The table below gives the minimum direct gap, density, minimum optical phonon frequency and maximum zone-centre phonon frequency without LO shift for 10 crystals that contain selenium. All values were obtained from AM05 calculations carried out in SIESTA.

| crystal | structure | minimum direct gap (eV) | density (g/cm³) | min. optical phonon at Γ (cm⁻¹) | max. phonon at Γ, no LO shift (cm⁻¹) |
|---|---|---|---|---|---|
| Li6SeC | R-3m | 0.57 | 2.26 | 64.6 | 563.8 |
| Zn6Se5S | P3m1 | 1.62 | 5.15 | 33.5 | 339.1 |
| MgZnSe2 | P6_3mc | 1.72 | 4.08 | 32.3 | 324.5 |
| Mg3Te2Se | P-3m1 | 1.45 | 4.61 | 65.9 | 291.3 |
| CsSe3Cl | R3m | 0.98 | 3.12 | -59.7 | 287.0 |
| MgPbSeS | R3m | 1.21 | 6.05 | 75.2 | 232.8 |
| NaBiSeS | R3m | 1.53 | 5.55 | 88.6 | 223.2 |
| ZnCd3Te2Se2 | P3m1 | 0.20 | 5.58 | 23.3 | 199.0 |
| Cd3PbSe4 | Amm2 | 1.23 | 5.69 | 17.1 | 178.8 |
| CdSnPb2Se4 | R3m | 0.32 | 7.40 | 43.9 | 157.9 |

A higher maximum zone-centre phonon frequency without LO shift is, for most of the crystals, accompanied by a lower density. For Zn6Se5S and CsSe3Cl the trend is reversed: Zn6Se5S has the higher maximum zone-centre phonon frequency without LO shift of the two (339.1 cm⁻¹ against 287.0 cm⁻¹), while its density is higher (5.15 g/cm³ against 3.12 g/cm³).

Separating the 3 crystals that contain lead from the rest gives mean values of the density of 6.38 g/cm³ and 4.34 g/cm³, respectively. The highest density in the table belongs to CdSnPb2Se4 (7.40 g/cm³) and the lowest density to Li6SeC (2.26 g/cm³). In the table of phonon frequencies, negative entries denote imaginary frequencies, which indicate that the structure is not stable in this form. Calculations of this kind do not show whether all of these crystals can be made, and some of them exist only on paper.